The elastic constant C13, density and elastic constant C33 of crystals that contain selenium as calculated

The elastic constant C13, density and elastic constant C33 shown in the table for 10 crystals that contain selenium are not measured but computed, using SevenNet-0 as implemented in SevenNet 0.13.0.

| crystal | structure | C13 (GPa) | density (g/cm³) | C33 (GPa) |
|---|---|---|---|---|
| ScInSe2 | R3m | 26.5 | 5.0 | 72 |
| Na2TaNbSe6 | R3 | 28.8 | 5.1 | 50 |
| MgSe | wurtzite | 30.7 | 3.2 | 75 |
| Sn2PbTe2Se | P3m1 | 31.4 | 6.7 | 53 |
| Zn5PbSe6 | P3m1 | 32.2 | 5.4 | 91 |
| Zn4TeSe3 | P3m1 | 33.9 | 5.2 | 92 |
| ZnSe | wurtzite | 35.8 | 5.1 | 104 |
| AlInSe3 | R-3 | 37.5 | 5.3 | 68 |
| Pb7Se3S4 | R-3m | 37.5 | 7.6 | 62 |
| Hg2TeSe | P4/mmm | 48.8 | 9.4 | 65 |

- The density ranges from 3.2 g/cm³ for MgSe up to 9.4 g/cm³ for Hg2TeSe, so these two crystals mark the lowest and the highest density in the table.
- On the whole, the density and the elastic constant C13 rise together: where the density is higher, the elastic constant C13 is mostly higher too, with some exceptions.
- Sn2PbTe2Se and ZnSe run against this tendency. Sn2PbTe2Se has the higher density (6.7 g/cm³ against 5.1 g/cm³), while its elastic constant C13 of 31.4 GPa is lower than the 35.8 GPa of ZnSe.
- Although ScInSe2 and ZnSe hardly differ in density (5.0 g/cm³ and 5.1 g/cm³), they are clearly apart in elastic constant C13, the values being 26.5 GPa for ScInSe2 and 35.8 GPa for ZnSe.